The maximum atomic spin moment and gap between filled and empty levels shown here for 9 point defects in crystals that contain silicon were not measured but calculated, with revPBE as implemented in GPAW. The calculations used structures that had previously been relaxed with PBE.

\begin{tabular}{lrrrr}
\hline
crystal & crystal structure & defect & max. spin moment of an atom (μB) & gap between filled and empty levels (eV) \\
\hline
TiSiO4 & Pnc2 & Ti vacancy, cell of 23 atoms & 0.42 & 0.0 \\
LuScSi2O7 & C2 & F-doped, cell of 33 atoms & 0.31 & 0.0 \\
MgSiN2 & Pna2\_1 & 25\% B & 0.09 & 0.0 \\
SiSnC2 & P6\_3mc & 25\% Bi & 0.25 & 0.1 \\
Si3N4 & P31c & S-doped, cell of 28 atoms & 0.13 & 0.2 \\
SnSiO4 & P2 & 8.33\% N & 0.28 & 0.3 \\
MgSiP2 & I-42d & Si-on-P antisite, cell of 32 atoms & 0.19 & 0.5 \\
Hf2SiGeO8 & I-4 & Nb-doped, cell of 24 atoms & 0.75 & 1.0 \\
SiO2 & C2 & P-doped, cell of 24 atoms & 0.31 & 1.6 \\
\hline
\end{tabular}

The largest maximum atomic spin moment in the table was found for Nb-doped Hf2SiGeO8 (0.75 μB), the smallest for MgSiN2 with 25% B (0.09 μB). No clear relation between the gap between filled and empty levels and the maximum atomic spin moment was evident in this table. For the rest of the table the mean maximum atomic spin moment was 0.17 μB, whereas for the 5 crystals that contain oxygen it was 0.41 μB.